For 18 crystals of space group Pmn2_1, the table gives the mean nearest-neighbour distances as calculated in VASP 6.6.1 at the PBE level. The mean atomic mass is not a calculated result. It follows directly from the formula.

| crystal | mean atomic mass (u) | mean nearest-neighbour distance (Å) |
|---|---|---|
| In2TeSe | 109 | 2.75 |
| HfTiGe2 | 93 | 2.64 |
| CdPbS2 | 96 | 2.63 |
| AuPdGe2 | 112 | 2.59 |
| TaNbAsP | 95 | 2.56 |
| Pd2SiGe | 78 | 2.50 |
| Ti2Ni2PtGe | 80 | 2.48 |
| PtIrSi2 | 111 | 2.42 |
| ZrVCo2Si2 | 53 | 2.39 |
| TiCo2MoSi2 | 53 | 2.37 |
| CoAgSi2 | 56 | 2.36 |
| NiAuSi2 | 78 | 2.35 |
| CuSeS | 58 | 2.29 |
| NbMoCN | 54 | 2.17 |
| ZnCdO2 | 52 | 2.05 |
| MnFeB2 | 33 | 1.98 |
| TaNbO5 | 51 | 1.89 |
| VWO5 | 45 | 1.80 |

There is a tendency for the mean atomic mass to be higher when the mean nearest-neighbour distance is larger. HfTiGe2 and PtIrSi2 go against this tendency. HfTiGe2 has the larger mean nearest-neighbour distance (2.64 Å against 2.42 Å), yet its mean atomic mass is lower: 93 u against 111 u. Also compare ZrVCo2Si2 with CuSeS. Although the mean nearest-neighbour distance of ZrVCo2Si2 is larger (2.39 Å versus 2.29 Å), its mean atomic mass is lower (53 u versus 58 u).